Table of electron affinity, band gap and ionisation energy for films that contain lithium

Listed here are 9 films that contain lithium together with their electron affinity, band gap and ionisation energy, which were obtained from r2SCAN+D3(BJ) calculations in the unnamed code.

| crystal | crystal structure | film | electron affinity (eV) | band gap (eV) | ionisation energy (eV) |
|---|---|---|---|---|---|
| Li2SnF6(10-10) | P-31m | 17.5 Å | 2.941 | 6.40 | 9.3 |
| LiNbO3(10-11) | R-3 | 17.3 Å | 3.550 | 4.15 | 7.7 |
| LiSbO3(11-20) | R-3 | 7.8 Å | 4.963 | 2.69 | 7.7 |
| LiTaO3(11-20) | R3c | 10.3 Å | 3.238 | 4.02 | 7.3 |
| LiCuS(11-20) | P6_3/mmc | 7.8 Å | 3.067 | 2.55 | 5.6 |
| Li9Bi2Sb(001) | Immm | 7.0 Å | 3.392 | 0.81 | 4.2 |
| LiZnP(110) | half-Heusler | 14.2 Å | 2.849 | 1.33 | 4.2 |
| Li2VO2F(110) | C2/m | 7.9 Å | 2.550 | 0.65 | 3.2 |
| Li5NCl2(11-20) | R-3m | 3.6 Å | 1.650 | 1.41 | 3.1 |

Across the table, the band gap ranges from 0.65 eV for Li2VO2F(110) to 6.40 eV for Li2SnF6(10-10). Crystals with a higher ionisation energy tend to have a larger band gap as well. One deviation concerns Li9Bi2Sb(001) and Li5NCl2(11-20), where the ionisation energy is higher for Li9Bi2Sb(001) (4.2 eV, compared with 3.1 eV for Li5NCl2(11-20)) but the band gap of Li9Bi2Sb(001) (0.81 eV) is smaller than that of Li5NCl2(11-20) (1.41 eV).